The table lists the volume per atom and bulk modulus of 11 crystals that contain phosphorus, which I calculated with MACE-MPA-0 in MACE.

```
crystal             volume per atom (Å³)  bulk modulus (GPa)
HfMoP2 (P-3m1)                    15.658               194.6
Cs4VInP4 (I222)                   35.155                22.5
Si2AsP3O14 (P1)                   10.148               147.5
Y2PBrCl2 (Pmmm)                   28.573                50.8
Mn3Co3AsP2 (P-62m)                11.951               130.1
Na3PSe2S2 (Cc)                    23.769                21.5
Y4PIO4 (C2/m)                     18.706                81.3
AlGa4P5 (R3m)                     20.864                82.9
Sc4TiPN4 (Cm)                     12.328               132.6
TaNb4P5 (C2/m)                    16.144               146.7
BaIn2SbP (P6_3mc)                 32.958                37.5
```

Of all entries, Cs4VInP4 shows the largest volume per atom, at 35.155 Å³, while the smallest volume per atom belongs to Si2AsP3O14, at 10.148 Å³. Crystals with a higher bulk modulus mostly have a smaller volume per atom. This does not hold for HfMoP2 and Mn3Co3AsP2. With 194.6 GPa against 130.1 GPa, HfMoP2 has the higher bulk modulus, yet its volume per atom is larger: 15.658 Å³ against 11.951 Å³. Calculations of this kind leave open whether all of these crystals can be made. Some have only been proposed on paper.